Computed mean nearest-neighbour distance and net spin moment per atom of crystals that contain iron

Here you will find calculated values of the mean nearest-neighbour distance and net spin moment per atom for 11 crystals that contain iron. The calculations were done with PBEsol in VASP. The mean atomic mass depends only on the formula and is listed for reference, not as a calculated result.

| crystal | mean nearest-neighbour distance (Å) | mean atomic mass (u) | net moment per atom (μB) |
|---|---|---|---|
| FeAl2O4 (spinel) | 1.93 | 25 | 0.000 |
| Fe5SnN6 (C2/m) | 2.01 | 40 | 1.019 |
| Fe3CoNi4B4 (Amm2) | 2.10 | 42 | 0.482 |
| Fe3GeC2 (P6_3/mmc) | 2.01 | 44 | 0.305 |
| Fe2Ni2AsP (R-3m) | 2.25 | 56 | 0.181 |
| Fe7Co4Ni3 (P4mm) | 2.42 | 57 | 1.978 |
| KFeSe2 (C2/c) | 2.57 | 63 | 0.000 |
| Cr3FeAs4 (P2/m) | 2.44 | 64 | 1.000 |
| FeNi3PtIr3 (P-4m2) | 2.54 | 125 | 0.383 |
| FeBi (Cmcm) | 2.71 | 132 | 0.000 |
| FeNi2Pt12 (I4/m) | 2.69 | 168 | 0.428 |

Looking at the mean atomic mass and the mean nearest-neighbour distance side by side, the two tend to rise together. Compare Fe3GeC2 with Fe3CoNi4B4. Although Fe3GeC2 has the higher mean atomic mass (44 u, against 42 u for Fe3CoNi4B4), its mean nearest-neighbour distance of 2.01 Å is smaller than the 2.10 Å of Fe3CoNi4B4. The largest mean nearest-neighbour distance in the table belongs to FeBi, at 2.71 Å. The smallest belongs to FeAl2O4, at 1.93 Å.